The table lists the surface energy and mean nearest-neighbour distance of 8 films with (001) faces, calculated with MACE-MPA-0 in MACE 0.3.16.

| crystal | crystal structure | film | surface energy (J/m²) | mean nearest-neighbour distance (Å) |
|---|---|---|---|---|
| Ti2Cu(001) | I4/mmm | 5.3 Å | 2.19 | 2.6902 |
| CsI3(001) | Pnma | 10.5 Å | 0.07 | 3.1583 |
| RuSi(001) | P2_13 | 7.0 Å | 2.06 | 2.4493 |
| CoTe2(001) | Pnnm | 3.9 Å | 0.43 | 2.4302 |
| FeSi(001) | P2_13 | 13.3 Å | 2.08 | 2.2862 |
| TiWO4(001) | P2/c | 4.9 Å | 0.83 | 1.8835 |
| SiGeO4(001) | P-42_1m | 5.6 Å | 0.73 | 1.7044 |
| ZrSi(001) | Cmcm | 5.7 Å | 1.92 | 2.5574 |

The largest mean nearest-neighbour distance belongs to CsI3(001), at 3.1583 Å, while SiGeO4(001) has the smallest, at 1.7044 Å. In this table, the surface energy and the mean nearest-neighbour distance show no clear relation.